Using VASP at the PBE level, we computed the formation energy and volume per atom of 10 crystals of space group Pnma. The table collects these results. The mean atomic mass in the table is not a result of the calculations. It follows from the formula alone. With PBE, volumes are usually a little larger than measured, so the densities are a little too low.

```
crystal     formation energy (eV/atom)  mean atomic mass (u)  volume per atom (Å³)
ZnAl2O4                          -2.48                 26.19                  9.69
Li2HClO                          -1.71                 13.27                 15.10
TaNiSi                           -0.69                 89.24                 13.51
CrNiP                            -0.52                 47.22                 11.66
Dy2Zn2CoRh                       -0.50                102.93                 18.20
CoWP                             -0.45                 91.25                 12.21
TlAgSe                           -0.24                130.41                 25.39
ErFe5Sn                          -0.11                 80.74                 14.92
TbFeAg                            0.08                107.55                 19.89
LaMgCr5                           0.42                 60.46                 17.48
```

Of the crystals in the table, TlAgSe has the largest volume per atom, 25.39 Å³, and ZnAl2O4 has the smallest, 9.69 Å³. Crystals with a higher mean atomic mass mostly have a larger volume per atom as well, although this is a tendency rather than a strict rule. CoWP and Li2HClO go against this. The mean atomic mass is higher for CoWP (91.25 u) than for Li2HClO (13.27 u), whereas the volume per atom of CoWP, 12.21 Å³, is smaller than that of Li2HClO, 15.10 Å³. TaNiSi and LaMgCr5 likewise do not follow the pattern, because TaNiSi combines the higher mean atomic mass (89.24 u versus 60.46 u) with a volume per atom that is smaller (13.51 Å³ versus 17.48 Å³).